## Calculated volume per atom and formation energy for crystals of space group Pbam

In this section we compare 8 crystals of space group Pbam. With PBE in VASP, we calculate their volume per atom and formation energy, which the table lists. The column for mean atomic mass needs no calculation, since the formula alone determines it. Volumes from PBE usually come out slightly larger than measured ones, which makes the densities slightly too low. These calculations cannot tell whether every crystal here can actually be made. Some exist only on paper.

```
crystal       volume per atom (Å³)  mean atomic mass (u)  formation energy (eV/atom)
Nd2InCo2                     21.74                104.23                      −0.197
Ho2Sc2Co7Si2                 14.73                 68.34                      −0.362
Nd2MnRu4C4                   12.64                 72.34                       0.230
DyCrB4                        9.75                 42.96                      −0.673
SmMnC4                        9.48                 42.22                       0.515
DyVC4                         9.48                 43.58                       0.306
HoCrB3C                       9.36                 43.56                      −0.476
TiMnB3C                       8.08                 24.54                      −0.407
```

The highest formation energy we find is that of SmMnC4, 0.515 eV/atom, and the lowest formation energy is that of DyCrB4, −0.673 eV/atom. In this table, the mean atomic mass and the formation energy show no clear relation.